Table: outward shift of the neighbours and defect formation energy of zinc vacancies

The 7 zinc vacancies in the following table were each treated with SevenNet-l3i5 in SevenNet 0.13.0, and the table shows the calculated outward shift of the neighbours and defect formation energy.

| crystal | crystal structure | defect | mean outward shift of neighbours (Å) | defect formation energy (eV) |
|---|---|---|---|---|
| MgZnSiO4 | I2_12_12_1 | Zn vacancy, cell of 27 atoms | 0.2 | 6.297 |
| MgZn2CdO4 | P3m1 | Zn vacancy (site 1 of 2), cell of 31 atoms | 0.2 | 5.365 |
| Zn2SeS | R3m | Zn vacancy (next to 3 S and 1 Se), cell of 27 atoms | 0.0 | 3.299 |
| ZnSiO3 | C2/m | Zn vacancy, cell of 29 atoms | 0.1 | 4.103 |
| Zn2SiO4 | I-42d | Zn vacancy, cell of 27 atoms | 0.1 | 6.328 |
| ZnS | P6_3mc | Zn vacancy (site 2 of 3), cell of 35 atoms | -0.1 | 3.870 |
| Zn2NiCu | Pmmm | Zn vacancy, cell of 31 atoms | 0.0 | 1.465 |

The highest defect formation energy here is that of the Zn vacancy in Zn2SiO4, 6.328 eV, and the lowest is found for the Zn vacancy in Zn2NiCu, 1.465 eV. The outward shift of the neighbours and the defect formation energy broadly move together. A crystal with a larger outward shift of the neighbours will usually have a higher defect formation energy, though not always. The trend does not hold everywhere. Compare the Zn vacancy in MgZn2CdO4 and the Zn vacancy in Zn2SiO4, with an outward shift of the neighbours of 0.2 Å and 0.1 Å respectively. Although the Zn vacancy in MgZn2CdO4 has the larger outward shift of the neighbours, its defect formation energy of 5.365 eV is lower than the 6.328 eV found for the Zn vacancy in Zn2SiO4.

Each defect is neutral, and its energy is calculated with the pure elements as the source or sink of atoms.